## The net spin moment per atom and band gap on the k-point mesh of crystals that contain sodium

This table holds calculated net spin moment per atom and band gap on the k-point mesh for 9 crystals that contain sodium. The method was r2SCAN, run in VASP 6.6.1. The geometries were not relaxed in these runs. They had been relaxed with PBE+U before. A gap below 0.1 eV counts as zero.

```
crystal      structure  net moment per atom (μB)  gap on the k-point mesh (eV)
KNa2Mn2O4         Cmcm                     0.778                           0.0
Na5Mn4FeO10       R-3m                     1.050                           0.0
Na2MnTlF7         Ima2                     0.000                           0.4
NaMgVF6          P-31c                     0.222                           1.1
NaMnF5            C2/c                     0.429                           1.1
NaVOF3            C2/m                     0.167                           1.7
Na2ZnCrF7         Imma                     0.272                           3.2
Na2MnAlF7         Imma                     0.000                           3.4
Na3YV2O8         P-3m1                     0.000                           3.5
```

In most pairs of crystals, the one with the larger net spin moment per atom has the smaller band gap on the k-point mesh. Na2ZnCrF7 is an exception. Its net spin moment per atom is larger than that of Na2MnTlF7, 0.272 μB against 0.000 μB. Yet its band gap on the k-point mesh is larger, 3.2 eV against 0.4 eV.